## Crystals of space group R32: band gap and effective electron mass

The band gap and effective electron mass listed here for 8 crystals of space group R32 are calculated values. We obtained them with r2SCAN in GPAW 26.7.0. The atomic positions and cell shapes were taken from a prior relaxation with PBE. The mean atomic mass in the table is not a result of the calculations. It follows directly from the formula.

```
crystal    mean atomic mass (u)  band gap (eV)  electron mass (mₑ)
KBe2BO3F2                    17            6.6                0.59
YAlO3                        33            4.8                0.52
AlInO3                       38            3.0                0.28
LuYAl2O6                     41            5.9                1.20
SrY2SnO6                     48            1.8                0.47
LuGaO3                       59            3.3                0.32
LuYO3                        62            4.8                0.45
LuInO3                       68            2.8                0.30
```

The effective electron mass ranges from 0.28 mₑ for AlInO3 to 1.20 mₑ for LuYAl2O6. Across the table, a larger effective electron mass tends to go with a larger band gap. SrY2SnO6 and AlInO3 go against this tendency. SrY2SnO6 has the larger effective electron mass of the two (0.47 mₑ against 0.28 mₑ), yet its band gap (1.8 eV) is smaller than that of AlInO3 (3.0 eV). Averaging the effective electron mass over the 4 crystals that contain yttrium gives 0.66 mₑ. The same average over the other crystals gives 0.37 mₑ. These results do not establish that every crystal in the set can be made, and some of them exist only on paper.